**Films with (111) faces: density of states near the Fermi level and maximum atomic spin moment**

The following table gathers 12 films with (111) faces, together with their density of states near the Fermi level and maximum atomic spin moment as calculated at the LDA level in FLEUR MaX-R8.1. All calculations start from structures that were relaxed with PBE in a previous step.

```
crystal        crystal structure                     film  DOS within 0.2 eV of the Fermi level (states/eV per atom)  max. spin moment of an atom (μB)
FeNi3(111)            Cu3Au type                    6.1 Å                                                      1.077                               2.9
Fe3Pt(111)            Cu3Au type                    6.5 Å                                                      1.410                               2.8
Fe2Ni3(111)                    –  10 Å, Fe at the surface                                                      1.465                               2.4
CoRh(111)                      –   8 Å, Rh at the surface                                                      1.661                               1.8
Co(111)                      fcc                   10.1 Å                                                      1.205                               1.7
CoNi(111)                      –   8 Å, Ni at the surface                                                      1.451                               1.7
CoRu(111)                      –   8 Å, Ru at the surface                                                      1.689                               1.1
CeY2Sn9(111)                   –    8 Å, Y at the surface                                                      0.914                               0.8
La2CeSn9(111)                  –   8 Å, La at the surface                                                      0.945                               0.8
Ni(111)                      fcc                   10.2 Å                                                      1.886                               0.7
Ni3Au2(111)                    –  10 Å, Au at the surface                                                      1.302                               0.7
Ni3Ag2(111)                    –  10 Å, Ag at the surface                                                      1.260                               0.7
```

A plot of the maximum atomic spin moment against the density of states near the Fermi level would show the points scattered without a clear trend. For the 3 crystals in the table that contain iron, the maximum atomic spin moment averages 2.7 μB. The other crystals have a mean maximum atomic spin moment of 1.1 μB.